**Crystals of space group P-4m2 that contain tellurium: lattice parameter c and mean nearest-neighbour distance**

Using VASP 6.6.1 with SCAN+rVV10, the lattice parameter c and mean nearest-neighbour distance of 7 crystals of space group P-4m2 that contain tellurium were calculated, and they are listed in the following table. The mean atomic mass was not calculated with the method above. It follows from the chemical formula.

```
crystal,c (Å),mean atomic mass (u),mean nearest-neighbour distance (Å)
KIn3Sb2Te2,14.8333,110.3,2.8862
NaIn3Sb2Te2,13.7969,108.3,2.8381
In3AgSb2Te2,12.9239,118.9,2.7851
LiIn3Sb2Te2,12.8404,106.3,2.7762
In3AuSb2Te2,12.7608,130.0,2.7597
Al3CuAs2Te2,11.7337,68.7,2.4904
Al3CuP2Te2,11.5504,57.7,2.4392
```

- Among these crystals, the lattice parameter c is largest for KIn3Sb2Te2 (14.8333 Å) and smallest for Al3CuP2Te2 (11.5504 Å).
- The order of the crystals by mean nearest-neighbour distance matches their order by lattice parameter c in every case.
- The lattice parameter c increases at every step in the series LiIn3Sb2Te2 12.8404 Å, NaIn3Sb2Te2 13.7969 Å, KIn3Sb2Te2 14.8333 Å, where one element is replaced by the next one down its group.